### Computed Fermi velocity and density of states near the Fermi level across crystals of space group P2/m

In the following table, 6 crystals of space group P2/m are compared by their Fermi velocity and density of states near the Fermi level, each value calculated with LDA in Quantum ESPRESSO 7.5.

\begin{tabular}{lrr}
\hline
crystal & mean Fermi velocity (×10⁵ m/s) & DOS within 0.2 eV of the Fermi level (states/eV per atom) \\
\hline
CoRhRu2 & 4.6 & 1.123 \\
ScCrMo2 & 3.6 & 1.042 \\
TiW3 & 4.4 & 0.843 \\
HfCrMo2 & 4.6 & 0.804 \\
ZrCrMo2 & 4.9 & 0.766 \\
Nb2WMo & 6.8 & 0.577 \\
\hline
\end{tabular}

In most cases, a crystal with a higher density of states near the Fermi level has a lower Fermi velocity. Against this trend, CoRhRu2 has a higher density of states near the Fermi level than TiW3 (1.123 states/eV per atom and 0.843 states/eV per atom), but a Fermi velocity that is higher, 4.6 ×10⁵ m/s as opposed to 4.4 ×10⁵ m/s. At one end of the range lies Nb2WMo, with a Fermi velocity of 6.8 ×10⁵ m/s. At the other lies ScCrMo2, with 3.6 ×10⁵ m/s.